**Comparing minimum direct gaps across crystals that contain potassium**

Below are 9 crystals that contain potassium. Their minimum direct gaps come from calculations with PBE, run in SIESTA. Before these calculations, each structure had been relaxed with PBEsol. The mean atomic mass is not a calculated result. It follows directly from the formula of each crystal.

| crystal | structure | minimum direct gap (eV) | mean atomic mass (u) |
|---|---|---|---|
| K3TaNb2O9 | Cmmm | 1.932 | 42 |
| K4ZnP2 | R-3m | 1.166 | 41 |
| K2H2SO | Pm | 3.266 | 21 |
| K2TaNbO6 | R3m | 1.951 | 45 |
| KLaZr2O6 | P4/mmm | 3.202 | 46 |
| K2YCuI6 | Fm-3m | 2.455 | 99 |
| KLaHf2O6 | I-42m | 4.090 | 63 |
| CsKGaAgCl6 | P4_2/mmc | 0.958 | 56 |
| K2TiMoO6 | Amm2 | 1.349 | 32 |

We find no clear trend connecting minimum direct gap and mean atomic mass for these crystals. KLaHf2O6 has the largest minimum direct gap in the table, 4.090 eV. At the other end, CsKGaAgCl6 has the smallest minimum direct gap, 0.958 eV. Averaged over the 6 crystals that contain oxygen, the minimum direct gap is 2.632 eV. Averaged over all other crystals, it is 1.526 eV.